**Calculated lattice parameter a and maximum zone-centre phonon frequency without LO shift of crystals of space group P6/mmm that contain boron**

This table gives the lattice parameter a and maximum zone-centre phonon frequency without LO shift of 9 crystals of space group P6/mmm that contain boron. The values come from PBEsol calculations run in SIESTA. The mean atomic mass was taken from the formula, not from the calculations.

| crystal | a (Å) | max. phonon at Γ, no LO shift (cm⁻¹) | mean atomic mass (u) |
|---|---|---|---|
| WB2 | 3.03 | 865 | 68.5 |
| TaB2 | 3.10 | 834 | 67.5 |
| LuB2 | 3.22 | 731 | 65.5 |
| ZrB2 | 3.16 | 804 | 37.6 |
| YB2 | 3.28 | 644 | 36.8 |
| MnB2 | 2.99 | 921 | 25.5 |
| TiB2 | 3.03 | 909 | 23.2 |
| AlB2 | 3.01 | 1008 | 16.2 |
| MgB2 | 3.09 | 683 | 15.3 |

The largest lattice parameter a in the table belongs to YB2, at 3.28 Å. The smallest belongs to MnB2, at 2.99 Å. A higher maximum zone-centre phonon frequency without LO shift tends to go with a smaller lattice parameter a. The rule does not hold for every pair. ZrB2 and MgB2 go against this tendency. ZrB2 has the higher maximum zone-centre phonon frequency without LO shift of the two (804 cm⁻¹ against 683 cm⁻¹). Yet its lattice parameter a is larger (3.16 Å against 3.09 Å).